The table lists the Fermi velocity and density of states at the Fermi level of 6 elemental crystals, calculated with PBE in Elk. The geometries used here were taken from earlier relaxations with PBEsol.

```
crystal     mean Fermi velocity (×10⁵ m/s)  DOS at the Fermi level (states/eV per atom)
Ti (fcc)                              3.60                                        1.648
W (fcc)                               4.57                                        1.363
Ni (fcc)                              2.92                                        1.613
Nb (fcc)                              5.24                                        1.462
Ge (Pm-3m)                           14.20                                        0.488
As (Pm-3m)                           15.89                                        0.410
```

In most cases, a higher density of states at the Fermi level was accompanied by a lower Fermi velocity. An exception was Ti, whose density of states at the Fermi level of 1.648 states/eV per atom exceeded the 1.613 states/eV per atom of Ni, while its Fermi velocity of 3.60 ×10⁵ m/s was higher than the 2.92 ×10⁵ m/s of Ni. With 1.648 states/eV per atom, Ti showed the highest density of states at the Fermi level of all entries. At the other end, the density of states at the Fermi level of As was 0.410 states/eV per atom.